### A table of antimony-doped crystals with their distance to the site's neighbours, change in volume per atom and density of states near the Fermi level

The following table gives the calculated distance to the site's neighbours, change in volume per atom and density of states near the Fermi level for each of 10 antimony-doped crystals. All values were obtained with HSE06 in the unnamed plane-wave code.

```
crystal	crystal structure	defect	mean distance to neighbours (Å)	change in volume (%)	DOS within 0.4 eV of the Fermi level (states/eV per atom)
RuO2	Pa-3	Sb-doped, cell of 24 atoms	2.00	2.3	0.3
CuSn	NiAs type	Sb-doped, cell of 32 atoms	2.70	0.2	0.3
WSi2	I4/mmm	Sb-doped, cell of 48 atoms	2.76	2.4	0.2
Ag	P6_3/mmc	Sb-doped, cell of 36 atoms	2.98	0.8	0.2
BaRuO3	P6_3/mmc	Sb-doped, cell of 30 atoms	1.98	2.6	0.4
Hf2Ge	I4/mcm	Sb-doped, cell of 24 atoms	2.87	1.6	0.3
Ba2Nb5O9	P4/mmm	Sb-doped, cell of 32 atoms	2.29	4.0	0.2
Zr5Ge3	P6_3/mcm	Sb-doped, cell of 32 atoms	3.01	1.1	0.4
Ti5Si3	P6_3/mcm	Sb-doped, cell of 48 atoms	2.79	1.2	0.4
AlNi	CsCl type	Sb-doped, cell of 32 atoms	2.54	2.0	0.3
```

The change in volume per atom is largest for Sb-doped Ba2Nb5O9, which reaches 4.0 %, and smallest for Sb-doped CuSn, which has 0.2 %. On the whole, crystals with a larger distance to the site's neighbours have a smaller change in volume per atom. One exception is Sb-doped Hf2Ge. Its distance to the site's neighbours of 2.87 Å exceeds the 2.70 Å of Sb-doped CuSn, while its change in volume per atom, at 1.6 %, is larger than that of Sb-doped CuSn, at 0.2 %. A second exception is found in Sb-doped WSi2 and Sb-doped AlNi: Sb-doped WSi2 has the larger distance to the site's neighbours (2.76 Å against 2.54 Å), yet its change in volume per atom of 2.4 % is larger than that of Sb-doped AlNi, which is 2.0 %. Grouping the table, we obtain a mean change in volume per atom of 3.0 % for the 3 crystals that contain oxygen and of 1.3 % for all others.